This table holds calculated values for 10 point defects in crystals that contain antimony. It gives their defect formation energy and gap between filled and empty levels. r2SCAN+D3(BJ) in the unnamed code was used.

```json
[
  {"crystal": "KBi2SbO6", "crystal structure": "R3", "defect": "K vacancy, cell of 39 atoms", "defect formation energy (eV)": 3.667, "gap between filled and empty levels (eV)": 0.291},
  {"crystal": "Al4GaSbAs4", "crystal structure": "R3m", "defect": "Ga interstitial, cell of 41 atoms", "defect formation energy (eV)": 2.623, "gap between filled and empty levels (eV)": 0.000},
  {"crystal": "BiSb3Te6", "crystal structure": "Cm", "defect": "Te vacancy (site 2 of 6), cell of 29 atoms", "defect formation energy (eV)": 1.601, "gap between filled and empty levels (eV)": 0.531},
  {"crystal": "BiSb5Te9", "crystal structure": "Cm", "defect": "Te vacancy (site 4 of 9), cell of 29 atoms", "defect formation energy (eV)": 1.555, "gap between filled and empty levels (eV)": 0.458},
  {"crystal": "Sb2Se3", "crystal structure": "Pnma", "defect": "Se vacancy (2-fold site), cell of 39 atoms", "defect formation energy (eV)": 1.385, "gap between filled and empty levels (eV)": 0.422},
  {"crystal": "Sb6Te4Se4S", "crystal structure": "Cm", "defect": "S interstitial, cell of 31 atoms", "defect formation energy (eV)": 0.974, "gap between filled and empty levels (eV)": 0.381},
  {"crystal": "BaCaAu2Sb2", "crystal structure": "P-3m1", "defect": "Au vacancy, cell of 23 atoms", "defect formation energy (eV)": 0.756, "gap between filled and empty levels (eV)": 0.000},
  {"crystal": "Bi3Sb3Te5Se4", "crystal structure": "Cm", "defect": "Te-on-Se antisite (next to 1 Bi and 2 Sb), cell of 30 atoms", "defect formation energy (eV)": 0.170, "gap between filled and empty levels (eV)": 0.449},
  {"crystal": "Mg3Sb2", "crystal structure": "P-3m1", "defect": "Li interstitial, cell of 46 atoms", "defect formation energy (eV)": 0.097, "gap between filled and empty levels (eV)": 0.000},
  {"crystal": "BiSb3Te5Se", "crystal structure": "R3m", "defect": "Se-on-Te antisite (site 4 of 5), cell of 30 atoms", "defect formation energy (eV)": -0.121, "gap between filled and empty levels (eV)": 0.493}
]
```

Knowing the defect formation energy does not help to predict the gap between filled and empty levels in this set. The defects carry no charge. Their energies refer to the pure elements as the source and sink of atoms.